Point defects in crystals that contain molybdenum: distance to the site's neighbours and density of states near the Fermi level

Using VASP with PBEsol, the distance to the site's neighbours and density of states near the Fermi level were calculated for 17 point defects in crystals that contain molybdenum. The table shows the results.

```
crystal     crystal structure                                                               defect  mean distance to neighbours (Å)  DOS within 0.4 eV of the Fermi level (states/eV per atom)
NbMo3CN3                 P3m1                                            S-doped, cell of 32 atoms                             2.33                                                      0.397
GaMo2C               P6_3/mmc                     25% B, −0.75% biaxial strain in the (0001) plane                             2.14                                                      0.569
MoP                   WC type  W-doped, +1.2% biaxial strain in the (0001) plane, cell of 36 atoms                             2.45                                                      0.405
WMoC2                    Pmm2                                                               25% Nb                             2.23                                                      0.266
WMo2                CdI2 type                                                               25% Cr                             2.68                                                      0.672
MoAs                   I4_1md                     5.56% P, +0.5% biaxial strain in the (001) plane                             2.47                                                      0.653
AlMoGe                 P3_212                                           Ga-doped, cell of 27 atoms                             2.71                                                      0.468
WMoTe4                      –                                                      12.5% As, sheet                             2.53                                                      0.348
NbMo2CN2                P-6m2                                            O-doped, cell of 24 atoms                             2.21                                                      0.407
NbPt4MoSi6                 Pm                                           Zn-doped, cell of 24 atoms                             2.54                                                      0.215
Pt2MoSi3               Pmc2_1                                                             12.5% Pd                             2.45                                                      0.218
MoN                    P6_3mc                                            S-doped, cell of 32 atoms                             2.35                                                      0.428
TaMoN                  P4/nmm                                           Nb-doped, cell of 24 atoms                             2.21                                                      0.288
W2MoN3                  P-62c                                            V-doped, cell of 36 atoms                             2.15                                                      0.522
WMo3N4                  P-6m2                                            P-doped, cell of 32 atoms                             2.30                                                      0.420
MoB2                   P6/mmm                                            S-doped, cell of 24 atoms                             2.01                                                      0.344
Ti3Al8Mo                 Imm2                                           Cd-doped, cell of 24 atoms                             2.83                                                      0.576
```

No clear connection between density of states near the Fermi level and distance to the site's neighbours appears among the crystals listed.